# Bulk modulus, minimum optical phonon frequency and shear modulus computed for crystals of space group C222_1

Calculations with MACE-MPA-0 in MACE 0.3.16 give the bulk modulus, minimum optical phonon frequency and shear modulus of the 17 crystals of space group C222_1 shown in the table.

| crystal | bulk modulus (GPa) | min. optical phonon at Γ (cm⁻¹) | shear modulus (GPa) |
|---|---|---|---|
| AlGaBN3 | 206.4 | 189 | 129 |
| GeSn3C2 | 90.6 | 70 | 35 |
| AlGaBP3 | 88.3 | 99 | 44 |
| NaLiAl2O4 | 81.9 | 87 | 46 |
| AlGaBAs3 | 74.7 | 80 | 37 |
| GaIn2P3 | 72.1 | 69 | 33 |
| Na2ZnSiO4 | 69.3 | 44 | 26 |
| Na2MgSiO4 | 67.7 | 57 | 32 |
| Na2CdSiO4 | 63.9 | 46 | 23 |
| Na2HgSiO4 | 62.8 | 34 | 20 |
| AlGaBSb3 | 59.0 | 57 | 25 |
| GePb3C2 | 58.3 | 50 | 24 |
| SiCO4 | 53.6 | 84 | 62 |
| Ga2InSb3 | 46.4 | 46 | 23 |
| NaLiAl2S4 | 37.4 | 28 | 12 |
| NaLiAl2Se4 | 28.4 | 23 | 8 |
| SnSiO4 | 19.2 | 53 | 20 |

The shear modulus ranges from 8 GPa for NaLiAl2Se4 to 129 GPa for AlGaBN3. In general, the higher the shear modulus, the higher the minimum optical phonon frequency, although the trend is not strict. Compare Na2ZnSiO4 and SnSiO4: the shear modulus is 26 GPa for Na2ZnSiO4 and 20 GPa for SnSiO4, so Na2ZnSiO4 has the higher shear modulus. Its minimum optical phonon frequency, however, is lower: 44 cm⁻¹ against 53 cm⁻¹.